# Computed values of density, minimum optical phonon frequency and maximum zone-centre phonon frequency without LO shift for crystals that contain oxygen

For 9 crystals that contain oxygen, the density, minimum optical phonon frequency and maximum zone-centre phonon frequency without LO shift were calculated with MACE-MPA-0, using MACE, and are given below. The mean atomic mass was taken from the formula and was not calculated.

```
crystal     structure  density (g/cm³)  min. optical phonon at Γ (cm⁻¹)  mean atomic mass (u)  max. phonon at Γ, no LO shift (cm⁻¹)
AlBiO3            R32            7.550                             53.5                  56.8                                609.69
MgCd2SnO4        P3m1            5.605                             26.6                  54.0                                512.95
LaY2GaO6         P3m1            5.867                            −84.9                  48.2                                560.34
NaLaZr2O6          Cm            5.007                            −27.4                  44.0                                774.66
ZrHfSiGeO8         Cm            5.698                           −185.9                  41.5                                775.13
Zn2CuO3            Cm            5.478                             67.0                  40.4                                499.56
LiNbO2       P6_3/mmc            5.390                             63.0                  33.0                                534.58
Mg4SiGeO8       F-43m            3.811                            190.8                  23.3                                745.44
Mg6SO5           P2/m            3.276                            105.5                  21.5                                559.12
```

In most cases, a higher density went with a higher mean atomic mass. The tendency did not hold for Zn2CuO3 and NaLaZr2O6. Zn2CuO3 had a density of 5.478 g/cm³ and a mean atomic mass of 40.4 u, while NaLaZr2O6 had 5.007 g/cm³ and 44.0 u, so the higher density came with the lower mean atomic mass. The lower density of NaLaZr2O6 came from the room its atoms took up, 14.60 Å³ per atom against 12.24 Å³ for Zn2CuO3. This outweighed their higher mass. The density ranged from 3.276 g/cm³ for Mg6SO5 to 7.550 g/cm³ for AlBiO3.

Negative entries in the phonon table denoted imaginary frequencies. Their presence indicated that the structure was not stable in the form computed.